Using PW91 as implemented in SIESTA 5.4.2, we computed the elastic constants C44 of 6 crystals that contain bismuth. The table below summarizes these values. The mean atomic mass in the table is not a calculated result, but follows directly from the chemical formula.

| crystal | structure | mean atomic mass (u) | C44 (GPa) |
|---|---|---|---|
| KMgBi | P4/nmm | 91 | 9.7 |
| NaBiTe2 | R-3m | 122 | 20.9 |
| LiBiTe2 | R-3m | 118 | 21.8 |
| KBiTe2 | R-3m | 126 | 19.4 |
| TlBiTe2 | R-3m | 167 | 25.9 |
| Li3Bi | Fm-3m | 57 | 42.0 |

The highest elastic constant C44 in the table belongs to Li3Bi (42.0 GPa), and the lowest belongs to KMgBi (9.7 GPa). Within this table, the elastic constant C44 and the mean atomic mass show no clear relation to each other. The elastic constant C44 drops steadily along LiBiTe2 21.8 GPa, NaBiTe2 20.9 GPa, KBiTe2 19.4 GPa, in which only one element changes, each time to the next member down its group.